The densities of states near the Fermi level given here for 20 crystals of space group P-3m1 are calculated values, obtained with LDA in FLEUR. Relaxation of the crystal structures had been carried out with PBE+D3(BJ) before these calculations. The mean atomic mass listed in the table is obtained from the formula alone.

```
crystal    mean atomic mass (u)  DOS within 0.2 eV of the Fermi level (states/eV per atom)
VSn2S6                       53                                                      0.290
Nb2SnS6                      55                                                      0.468
Ga2SeS2                      57                                                      0.454
NbSn2S6                      58                                                      0.265
LiTi3Se6                     62                                                      0.429
NbSeS                        68                                                      0.891
LiMo3Se6                     77                                                      0.534
Cd2Au2O5                     78                                                      0.578
ZrNbSe4                      83                                                      0.483
PtSnSe2S2                    89                                                      0.136
GaSbBr                       90                                                      0.401
ReSeS                        99                                                      0.628
TaPtSe2S2                   100                                                      0.351
ZrPtSe4                     100                                                      0.186
PtSnSe4                     105                                                      0.193
LiMo3Te6                    106                                                      0.544
TiSn2Te6                    117                                                      0.585
HfTeSe                      128                                                      0.233
ReTeSe                      131                                                      0.751
PtSn2                       144                                                      0.454
```

The density of states near the Fermi level ranges from 0.136 states/eV per atom for PtSnSe2S2 to 0.891 states/eV per atom for NbSeS. The density of states near the Fermi level and the mean atomic mass vary largely independently of each other in the table.